## Films that contain silicon: ionisation energy, electron affinity and band gap

The table below lists 9 films that contain silicon with their ionisation energy, electron affinity and band gap, all calculated with LAK in VASP 6.6.1. All calculations start from structures relaxed with PBE.

| crystal | crystal structure | film | ionisation energy (eV) | electron affinity (eV) | band gap (eV) |
|---|---|---|---|---|---|
| MgSiN2(010) | Pna2_1 | 13.0 Å | 5.73 | 2.2 | 3.5 |
| SiO2(100) | P4_32_12 | 5.1 Å | 9.00 | 2.7 | 6.3 |
| Y2Si3N4O3(100) | P-42_1m | 11.5 Å | 4.72 | 2.7 | 2.1 |
| SiGe2Sn(11-20) | R3m | 8.4 Å, H-capped | 4.76 | 3.3 | 1.5 |
| TiSiC2(11-20) | R3m | 9.6 Å | 4.43 | 3.4 | 1.0 |
| HfSiTe4(110) | Cmc2_1 | 3.8 Å | 5.24 | 3.5 | 1.8 |
| Si3N4(0001) | P6_3/m | 7.3 Å | 6.02 | 3.6 | 2.4 |
| SiGeO4(100) | C2 | 4.2 Å | 8.56 | 3.6 | 4.9 |
| Si2GeN4(010) | P2_1/m | 7.5 Å | 6.07 | 4.7 | 1.3 |

As a rule of thumb for this table, the higher the ionisation energy, the larger the band gap, although the trend is not strict. The trend does not hold for Si2GeN4(010) and Y2Si3N4O3(100). The ionisation energy is 6.07 eV for Si2GeN4(010) and 4.72 eV for Y2Si3N4O3(100), while the band gap is 1.3 eV for Si2GeN4(010), which is smaller than the 2.1 eV of Y2Si3N4O3(100).